### Point defects in crystals that contain oxygen: change in volume per atom, density of states near the Fermi level and distance to the site's neighbours

The change in volume per atom, density of states near the Fermi level and distance to the site's neighbours given here for 18 point defects in crystals that contain oxygen were calculated, with r2SCAN as the method and the unnamed code as the code.

| crystal | crystal structure | defect | change in volume (%) | DOS within 0.4 eV of the Fermi level (states/eV per atom) | mean distance to neighbours (Å) |
|---|---|---|---|---|---|
| CsTe2O6 | R-3m | As-doped, cell of 36 atoms | -3.627 | 0.07 | 1.879 |
| Ba2Nb5O9 | P4/mmm | N-doped, cell of 32 atoms | 0.138 | 0.18 | 2.051 |
| CsOs2O6 | Fd-3m | N-doped, cell of 36 atoms | -0.027 | 0.51 | 1.779 |
| RuO2 | P4_2/mnm | Si-doped, cell of 24 atoms | 5.079 | 0.63 | 2.216 |
| LaCuO3 | R-3c | S-doped, cell of 40 atoms | 3.183 | 0.25 | 2.130 |
| TiV3O8 | Cmmm | P-doped, cell of 24 atoms | 14.169 | 0.20 | 2.340 |
| ReO3 | P6_322 | 16.7% Nb, +1.5% biaxial strain in the (0001) plane | 1.593 | 0.25 | 1.980 |
| IrWO4 | I4_1md | 25% Sb | 3.314 | 0.45 | 2.155 |
| Sr2RuO4 | I4/mmm | 12.5% Cl | 11.479 | 0.40 | 2.320 |
| Ti4O5 | I4/m | N-doped, cell of 36 atoms | -0.037 | 0.40 | 2.032 |
| Ba2IrO4 | I4/mmm | In-doped, cell of 35 atoms | 1.935 | 0.42 | 2.143 |
| ReMoO6 | P4mm | V-doped, cell of 32 atoms | -0.216 | 0.16 | 1.904 |
| TiWO5 | Pmn2_1 | 5% F | -0.783 | 0.10 | 2.034 |
| MgCu2O3 | Pmmn | 8.33% F | 2.040 | 0.38 | 2.158 |
| IrO2 | rutile | 6.25% Se | 0.534 | 0.47 | 2.018 |
| Ru2O3 | C2/c | 16.7% F | 3.952 | 0.46 | 2.192 |
| CoPtO2 | R-3m | 25% Ag | 1.690 | 0.19 | 2.100 |
| MoSeO | P2_13 | 12.5% In | 3.487 | 0.72 | 2.433 |

The distance to the site's neighbours ranges from 1.779 Å for N-doped CsOs2O6 to 2.433 Å for MoSeO with 12.5% In. The distance to the site's neighbours and the change in volume per atom broadly follow each other in this table: where one is larger, the other is mostly larger.

An example that does not fit is TiWO5 with 5% F, whose distance to the site's neighbours (2.034 Å) is larger than that of N-doped CsOs2O6 (1.779 Å), although its change in volume per atom (-0.783 %) is smaller than that of N-doped CsOs2O6 (-0.027 %). A further exception is N-doped Ba2Nb5O9 compared with ReO3 with 16.7% Nb. The distance to the site's neighbours of N-doped Ba2Nb5O9 is larger (2.051 Å versus 1.980 Å), while its change in volume per atom is smaller (0.138 % versus 1.593 %). Averaged over the 3 crystals that contain ruthenium, the distance to the site's neighbours is 2.243 Å. For the rest it is 2.076 Å.